## Minimum direct gap and ionisation energy of films with (110) faces

Below are minimum direct gap and ionisation energy for 10 films with (110) faces. The values come from LAK calculations run in VASP. All crystals were relaxed with PBEsol first.

```json
[
  {"crystal": "BN(110)", "crystal structure": "zinc blende", "film": "8.9 Å", "minimum direct gap (eV)": 3.6, "ionisation energy (eV)": 6.93},
  {"crystal": "NaCl(110)", "crystal structure": "rock salt", "film": "7.9 Å", "minimum direct gap (eV)": 5.1, "ionisation energy (eV)": 6.73},
  {"crystal": "LiI(110)", "crystal structure": "rock salt", "film": "4.2 Å", "minimum direct gap (eV)": 4.3, "ionisation energy (eV)": 6.23},
  {"crystal": "RbCl(110)", "crystal structure": "CsCl type", "film": "8.2 Å", "minimum direct gap (eV)": 5.0, "ionisation energy (eV)": 5.84},
  {"crystal": "BAs(110)", "crystal structure": "zinc blende", "film": "10.1 Å", "minimum direct gap (eV)": 2.0, "ionisation energy (eV)": 5.41},
  {"crystal": "AlN(110)", "crystal structure": "rock salt", "film": "21.5 Å", "minimum direct gap (eV)": 1.7, "ionisation energy (eV)": 4.70},
  {"crystal": "LiH(110)", "crystal structure": "rock salt", "film": "18.3 Å", "minimum direct gap (eV)": 3.8, "ionisation energy (eV)": 4.69},
  {"crystal": "CaTe(110)", "crystal structure": "rock salt", "film": "8.9 Å", "minimum direct gap (eV)": 2.2, "ionisation energy (eV)": 4.64},
  {"crystal": "GaSb(110)", "crystal structure": "zinc blende", "film": "10.8 Å", "minimum direct gap (eV)": 1.2, "ionisation energy (eV)": 4.63},
  {"crystal": "SnS(110)", "crystal structure": "rock salt", "film": "12.2 Å", "minimum direct gap (eV)": 1.0, "ionisation energy (eV)": 4.40}
]
```

The table shows a tendency: a larger minimum direct gap goes mostly with a higher ionisation energy. Against the trend, RbCl(110) has a larger minimum direct gap than BN(110), 5.0 eV against 3.6 eV, and an ionisation energy that is lower, 5.84 eV against 6.93 eV. The ionisation energy ranges from 4.40 eV for SnS(110) to 6.93 eV for BN(110).